**Calculated transverse speed of sound, mean nearest-neighbour distance and elastic constant C33 of crystals of space group R32**

I used SevenNet with SevenNet-l3i5 to calculate the transverse speed of sound, mean nearest-neighbour distance and elastic constant C33 of 12 crystals of space group R32. The table collects the results.

```
crystal     transverse speed of sound (km/s)  mean nearest-neighbour distance (Å)  C33 (GPa)
RbZn2BO3F2                             2.188                                1.798         18
ZnSiO3                                 3.727                                1.859        405
NaLiTa2O6                              3.381                                2.041        238
ZnSnO3                                 2.740                                2.058        228
NbCrWN3                                2.911                                2.125        546
CrWMoN3                                3.522                                2.137        674
VMo2N3                                 3.745                                2.142        668
La3AlO6                                2.724                                2.148        141
LaScO3                                 3.078                                2.202        147
Ta2WN3                                 3.067                                2.205        790
Sc4Se3O3                               2.428                                2.312        111
Hf3Mo3Sn2                              1.987                                2.737        212
```

The elastic constant C33 of Ta2WN3, 790 GPa, is the highest in the table, and that of RbZn2BO3F2, 18 GPa, is the lowest. Crystals with a higher transverse speed of sound mostly have a higher elastic constant C33 as well. One deviation concerns ZnSiO3 and Ta2WN3: with 3.727 km/s against 3.067 km/s, ZnSiO3 has the higher transverse speed of sound, yet its elastic constant C33, 405 GPa, is lower than the 790 GPa of Ta2WN3.

Calculations of this kind do not show whether all of these crystals can be made, and some of them exist only on paper.